For 13 point defects in crystals that contain zinc we calculated the gap between filled and empty levels, maximum shift of a host atom and outward shift of the neighbours with LDA, running CP2K, and the results are summarised below.

```json
[
  {"crystal": "Zn3SeS2", "crystal structure": "P3m1", "defect": "Se vacancy (site 2 of 2), cell of 35 atoms", "gap between filled and empty levels (eV)": 1.4, "max. shift of a host atom (Å)": 0.58, "mean outward shift of neighbours (Å)": -0.46},
  {"crystal": "Zn2TeSe", "crystal structure": "R3m", "defect": "Te vacancy, +0.5% biaxial strain in the (0001) plane, cell of 27 atoms", "gap between filled and empty levels (eV)": 1.0, "max. shift of a host atom (Å)": 0.76, "mean outward shift of neighbours (Å)": -0.40},
  {"crystal": "ZnCd2Hg3Te6", "crystal structure": "P3m1", "defect": "Hg vacancy (site 3 of 3), cell of 35 atoms", "gap between filled and empty levels (eV)": 0.0, "max. shift of a host atom (Å)": 0.38, "mean outward shift of neighbours (Å)": -0.33},
  {"crystal": "ZnS", "crystal structure": "R3m", "defect": "S vacancy (site 3 of 5), cell of 39 atoms", "gap between filled and empty levels (eV)": 1.7, "max. shift of a host atom (Å)": 0.58, "mean outward shift of neighbours (Å)": -0.24},
  {"crystal": "Zn2SeS", "crystal structure": "P-4m2", "defect": "Se vacancy, cell of 31 atoms", "gap between filled and empty levels (eV)": 1.9, "max. shift of a host atom (Å)": 0.67, "mean outward shift of neighbours (Å)": -0.23},
  {"crystal": "ZnSnSb2", "crystal structure": "I-42d", "defect": "Zn-on-Sn antisite, cell of 32 atoms", "gap between filled and empty levels (eV)": 0.0, "max. shift of a host atom (Å)": 0.17, "mean outward shift of neighbours (Å)": -0.17},
  {"crystal": "MgZnCd3Te5", "crystal structure": "R3m", "defect": "Zn-on-Te antisite (next to 3 Cd and 1 Zn), cell of 30 atoms", "gap between filled and empty levels (eV)": 0.1, "max. shift of a host atom (Å)": 0.30, "mean outward shift of neighbours (Å)": -0.16},
  {"crystal": "ZnHgTeSe", "crystal structure": "R3m", "defect": "Se-on-Hg antisite, cell of 28 atoms", "gap between filled and empty levels (eV)": 0.0, "max. shift of a host atom (Å)": 0.96, "mean outward shift of neighbours (Å)": -0.09},
  {"crystal": "Mg5ZnO6", "crystal structure": "P2/m", "defect": "O vacancy (site 3 of 4), cell of 23 atoms", "gap between filled and empty levels (eV)": 2.2, "max. shift of a host atom (Å)": 0.23, "mean outward shift of neighbours (Å)": -0.04},
  {"crystal": "MgZnF4", "crystal structure": "Cmmm", "defect": "Zn-on-Mg antisite, cell of 24 atoms", "gap between filled and empty levels (eV)": 4.2, "max. shift of a host atom (Å)": 0.03, "mean outward shift of neighbours (Å)": 0.02},
  {"crystal": "Zn2HgTe2Se", "crystal structure": "Cm", "defect": "Hg-on-Se antisite, +4.5% biaxial strain in the (10-10) plane, cell of 24 atoms", "gap between filled and empty levels (eV)": 0.2, "max. shift of a host atom (Å)": 0.37, "mean outward shift of neighbours (Å)": 0.12},
  {"crystal": "ZnCdSeS", "crystal structure": "R3m", "defect": "Cd-on-Zn antisite, cell of 28 atoms", "gap between filled and empty levels (eV)": 1.0, "max. shift of a host atom (Å)": 0.16, "mean outward shift of neighbours (Å)": 0.16},
  {"crystal": "ZnHgSe2", "crystal structure": "R3m", "defect": "Hg-on-Zn antisite, cell of 28 atoms", "gap between filled and empty levels (eV)": 0.0, "max. shift of a host atom (Å)": 0.17, "mean outward shift of neighbours (Å)": 0.17}
]
```

On the whole, the outward shift of the neighbours is smaller where the maximum shift of a host atom is larger. Not every pair fits. The Se-on-Hg antisite in ZnHgTeSe has a maximum shift of a host atom of 0.96 Å and the Hg vacancy in ZnCd2Hg3Te6 one of 0.38 Å, yet the outward shift of the neighbours of the Se-on-Hg antisite in ZnHgTeSe (-0.09 Å) is larger than that of the Hg vacancy in ZnCd2Hg3Te6 (-0.33 Å).